Point defects in crystals that contain iron and their maximum atomic spin moment and distance to the site's neighbours

So far, 8 point defects in crystals that contain iron have been calculated with PBEsol in GPAW, and their maximum atomic spin moment and distance to the site's neighbours are listed in the table.

| crystal | crystal structure | defect | max. spin moment of an atom (μB) | mean distance to neighbours (Å) |
|---|---|---|---|---|
| FePd | R-3m | 25% Mn | 3.393 | 2.68 |
| Fe6PdPt | P4/mmm | 16.7% Ru | 2.633 | 2.61 |
| Fe6CoPt | P4/mmm | 16.7% Mn | 2.607 | 2.54 |
| Ti3Fe5 | Im-3m | 16.7% Co | 2.350 | 2.47 |
| FeCo2Si | Heusler | 25% Ge | 2.663 | 2.45 |
| FeGe | P6/mmm | 11.1% Si | 1.370 | 2.41 |
| Fe3PdN | Pm-3m | 25% O | 2.589 | 1.95 |
| TiFeO3 | R-3 | 25% Mn | 3.561 | 1.94 |

Here, maximum atomic spin moment seems unrelated to distance to the site's neighbours.